### Calculated formation energy and lattice parameter b of crystals of space group P2_1/c that contain germanium

For each of 7 crystals of space group P2_1/c that contain germanium the table gives formation energy and lattice parameter b from PBE calculations run in GPAW 26.7.0.

<table>
<tr><th>crystal</th><th>formation energy (eV/atom)</th><th>b (Å)</th></tr>
<tr><td>CdGeN2</td><td>0.135</td><td>6.8567</td></tr>
<tr><td>MgGeN2</td><td>−0.489</td><td>6.5599</td></tr>
<tr><td>ZnGeN2</td><td>−0.095</td><td>6.4566</td></tr>
<tr><td>GeSnN2</td><td>0.129</td><td>6.4187</td></tr>
<tr><td>Pd2SiGe</td><td>−0.490</td><td>6.3366</td></tr>
<tr><td>PdPtGe2</td><td>−0.467</td><td>6.2463</td></tr>
<tr><td>Ge2O3</td><td>−1.326</td><td>4.9617</td></tr>
</table>

In this table, a larger lattice parameter b usually comes with a higher formation energy. The tendency fails for MgGeN2 compared with GeSnN2. Its lattice parameter b is larger (6.5599 Å against 6.4187 Å), but its formation energy is lower (−0.489 eV/atom against 0.129 eV/atom).